Here we look at 8 point defects in crystals that contain scandium. For each one, the distance to the site's neighbours and change in volume per atom were calculated with MACE-MPA-0, using MACE 0.3.16.

| crystal | crystal structure | defect | mean distance to neighbours (Å) | change in volume (%) |
|---|---|---|---|---|
| YSc3Al2N6 | Cm | 5.56% C | 2.2765 | 0.578 |
| ScAl3N4 | Pm | 12.5% Si | 2.3184 | 9.141 |
| ScHF2 | P4/mmm | 12.5% O | 1.8900 | 3.858 |
| CuScO2 | P6_3/mmc | P-doped, cell of 32 atoms | 1.9719 | 3.384 |
| ScS | R-3m | 25% Ti, +3% biaxial strain in the (111) plane | 2.6193 | -2.269 |
| YScF6 | Fm-3m | Ti-doped, cell of 32 atoms | 1.9953 | -7.222 |
| Y2ScAlN4 | R-3m | Si-doped, cell of 32 atoms | 2.5040 | 8.467 |
| ScN | zinc blende | Ge-doped, cell of 32 atoms | 2.5288 | 3.608 |

Sorting the table by change in volume per atom does not put the distance to the site's neighbours into any recognisable order. Of the crystals in the table, ScS with 25% Ti has the largest distance to the site's neighbours, at 2.6193 Å, and ScHF2 with 12.5% O has the smallest, at 1.8900 Å. The mean distance to the site's neighbours is 2.4069 Å for the 4 crystals that contain nitrogen, and 2.1191 Å for those that do not.